This table holds the mean nearest-neighbour distance and band gap that I calculated for 14 crystals that contain fluorine. The calculations were done with r2SCAN in GPAW. I did not calculate the mean atomic mass. It is taken from the formula of each crystal.

```
crystal,structure,mean atomic mass (u),mean nearest-neighbour distance (Å),band gap (eV)
NaPF4,R-3m,21.7,2.0746,3.424
NbO2F,P4/mmm,36.0,1.9480,1.415
Cs3Br2F,P-6m2,96.3,3.4057,4.749
Na2LiAlF6,Fm-3m,19.4,1.9897,7.739
NaTl2RhF6,Fm-3m,64.9,2.2279,2.293
Rb2InAgF6,Fm-3m,50.8,2.3148,2.279
ScF3,ReO3 type,25.5,2.0161,6.979
LuF3,P-3m1,58.0,2.2110,7.230
BeF2,rutile,15.7,1.7108,10.091
InH2F,P4/mmm,34.0,1.9419,0.000
ZnCd2Br4F2,Pmmm,72.0,2.3343,2.383
PbBrF,P4/nmm,102.0,2.7597,2.966
CuSbF4,R-3m,43.5,2.2252,1.178
K2CuF4,P2_1/c,31.1,2.1025,2.161
```

I see no clear relation between the band gap and the mean atomic mass in this table. I find the largest band gap for BeF2 (10.091 eV) and the smallest for InH2F (0.000 eV).